Calculated values (PET-MAD-S 1.6+D3(BJ), UPET) of the formation energy and elastic constant C11 are tabulated for 12 crystals of space group P-4m2.

| crystal | formation energy (eV/atom) | C11 (GPa) |
|---|---|---|
| B2PN | -0.4858 | 480.7 |
| Ti2Pt2SiGe | -1.0009 | 275.6 |
| GePbC2 | 1.0149 | 273.9 |
| Ba2Zr2N3F3 | -2.6222 | 213.6 |
| GaInAs2 | -0.3834 | 108.8 |
| ZnHgS2 | -0.6472 | 101.0 |
| In3CuP2Te2 | -0.3396 | 95.8 |
| MgHgS2 | -0.9875 | 87.8 |
| InAlSb2 | -0.2039 | 83.0 |
| GaIn5Sb6 | -0.1990 | 80.0 |
| Mg2ZnCdTe4 | -0.8015 | 65.6 |
| MgZnCl4 | -1.7602 | 53.7 |

- The formation energy of GePbC2, 1.0149 eV/atom, is the highest formation energy in the table. At the other end stands Ba2Zr2N3F3 with -2.6222 eV/atom.
- The formation energy does not follow the elastic constant C11 in any clear way here.
- For Ti2Pt2SiGe and GePbC2, the elastic constants C11 nearly coincide at 275.6 GPa and 273.9 GPa, whereas the formation energy is -1.0009 eV/atom for Ti2Pt2SiGe and 1.0149 eV/atom for GePbC2.